We calculate the lattice parameter a and density of 11 crystals with the Heusler structure that contain tin with PBE, using VASP 6.6.1, and collect the results in the table below. The column for the mean atomic mass follows from each formula and needs no calculation. We expect PBE to overestimate volumes slightly, which makes the densities come out slightly low.

| crystal | a (Å) | density (g/cm³) | mean atomic mass (u) |
|---|---|---|---|
| LiNi2Sn | 6.010 | 7.44 | 60.8 |
| MgNi2Sn | 6.180 | 7.33 | 65.1 |
| TiFe2Sn | 6.036 | 8.40 | 69.6 |
| Mn2FeSn | 6.146 | 8.14 | 71.1 |
| MnNi2Sn | 6.059 | 8.69 | 72.8 |
| Li2SnPb | 7.023 | 6.52 | 84.9 |
| Ni2PdSn | 6.102 | 10.02 | 85.6 |
| Mn2WSn | 6.093 | 12.11 | 103.1 |
| Ni2AuSn | 6.203 | 12.05 | 108.3 |
| Ag2PdSn | 6.654 | 9.94 | 110.2 |
| InAuSn2 | 7.356 | 9.17 | 137.3 |

The lattice parameter a is largest for InAuSn2, at 7.356 Å, and smallest for LiNi2Sn, at 6.010 Å. The table shows a tendency for the mean atomic mass to increase with the lattice parameter a. MgNi2Sn departs from this tendency. Its lattice parameter a is larger than that of MnNi2Sn (6.180 Å against 6.059 Å), but its mean atomic mass is lower (65.1 u against 72.8 u). The lattice parameter a barely separates Mn2FeSn (6.146 Å) from Mn2WSn (6.093 Å), while the mean atomic mass does: 71.1 u against 103.1 u. For the 5 crystals that contain nickel, the mean lattice parameter a is 6.111 Å, compared with 6.551 Å for the rest.